**Computed defect formation energy and maximum shift of a host atom for point defects in crystals that contain zirconium**

The following table gives the defect formation energy and maximum shift of a host atom of 11 point defects in crystals that contain zirconium, as calculated with SevenNet-l3i5 in SevenNet 0.13.0.

| crystal | crystal structure | defect | defect formation energy (eV) | max. shift of a host atom (Å) |
|---|---|---|---|---|
| ZrSn3O8 | Immm | O vacancy (site 1 of 3), cell of 23 atoms | 4.549 | 0.199 |
| ZrSiC2 | P3m1 | Si vacancy (site 2 of 2), cell of 31 atoms | 6.049 | 0.553 |
| ZrHfO4 | Pc | Zr interstitial, cell of 25 atoms | 4.740 | 0.393 |
| ZrO2 | Pca2_1 | H interstitial, cell of 25 atoms | 1.441 | 0.256 |
| ZrSi2 | Cmcm | B interstitial, cell of 31 atoms | 1.274 | 0.231 |
| Zr2HfSiO8 | I-4 | O vacancy (3-fold site), cell of 23 atoms | 6.331 | 0.183 |
| Zr2TiPtSi4 | Pm | Zr-on-Ti antisite, cell of 32 atoms | 0.015 | 0.096 |
| Zr3HfO8 | I-42m | Hf-on-Zr antisite (site 2 of 2), cell of 24 atoms | -0.574 | 0.034 |
| Zr2Hf2TiN5 | R3m | H interstitial, cell of 41 atoms | 1.239 | 0.146 |
| Zr4Hf | P-6m2 | Hf vacancy, cell of 39 atoms | 1.274 | 0.170 |
| Zr2Ti2CN3 | R3m | Ti vacancy (next to 6 N), cell of 31 atoms | 3.631 | 0.116 |

Crystals with a higher defect formation energy generally also had a larger maximum shift of a host atom. A comparison of the O vacancy in Zr2HfSiO8 and the H interstitial in ZrO2 gave a contrary result: the O vacancy in Zr2HfSiO8 had a higher defect formation energy (6.331 eV, against 1.441 eV for the H interstitial in ZrO2), but its maximum shift of a host atom was smaller (0.183 Å, against 0.256 Å). Of the crystals in the table, the O vacancy in Zr2HfSiO8 had the highest defect formation energy, at 6.331 eV, and the Hf-on-Zr antisite in Zr3HfO8 the lowest, at -0.574 eV.

Defect energies were computed for the neutral state, taking the pure elements as the reference for atoms added or removed.